Calculations with PBEsol in Quantum ESPRESSO were carried out for 6 crystals of space group Cm that contain sulfur. The table gives the resulting mean nearest-neighbour distance, density, band gap and density of states near the Fermi level.

| crystal | mean nearest-neighbour distance (Å) | density (g/cm³) | band gap (eV) | DOS within 0.2 eV of the Fermi level (states/eV per atom) |
|---|---|---|---|---|
| Cu5TeS4 | 2.2383 | 5.3 | 0.000 | 0.74 |
| Ti5Se3S | 2.5123 | 5.5 | 0.000 | 0.72 |
| Zr5Se3S | 2.6901 | 6.4 | 0.000 | 0.65 |
| RuTeS | 2.4042 | 7.3 | 0.000 | 0.60 |
| Nb5Se3S | 2.5639 | 7.6 | 0.000 | 0.53 |
| Hf5Se3S | 2.6727 | 10.6 | 0.000 | 0.46 |

At the two ends of the range in density are Cu5TeS4, with 5.3 g/cm³, and Hf5Se3S, with 10.6 g/cm³. Ordering the table by density yields the sequence obtained by density of states near the Fermi level, read backwards, with no crystal out of place. Descending one group of the periodic table gives the series Ti5Se3S 5.5 g/cm³, Zr5Se3S 6.4 g/cm³, Hf5Se3S 10.6 g/cm³. The density increases steadily along it.